Below are calculated values of the density of states near the Fermi level and degree of spin polarisation near the Fermi level for 12 crystals of space group P4/mmm. The method throughout was PBEsol, run in VASP.

| crystal | DOS within 0.2 eV of the Fermi level (states/eV per atom) | degree of spin polarisation (%) |
|---|---|---|
| CaMnO2 | 0.292 | 61.87 |
| NbFePb2O6 | 0.320 | 48.92 |
| VPbSeO2 | 0.392 | 78.95 |
| Mn3Al5Ag2 | 0.453 | 27.50 |
| La2VFeO6 | 0.488 | 4.49 |
| VAl2Ge | 0.610 | 4.19 |
| FeNi6Sb | 0.738 | 48.96 |
| GaInCo6N2 | 0.761 | 20.71 |
| Mn4Co3Pt | 0.764 | 76.66 |
| Fe6CoGe | 0.811 | 30.64 |
| Nb2FeRu | 0.834 | 34.64 |
| CsVO2 | 0.999 | 71.46 |

The density of states near the Fermi level is highest for CsVO2 (0.999 states/eV per atom) and lowest for CaMnO2 (0.292 states/eV per atom). Density of states near the Fermi level and degree of spin polarisation near the Fermi level do not appear to be connected in any clear way across these crystals. Taking only the 5 crystals that contain oxygen gives a mean density of states near the Fermi level of 0.498 states/eV per atom. The rest of the table gives 0.710 states/eV per atom.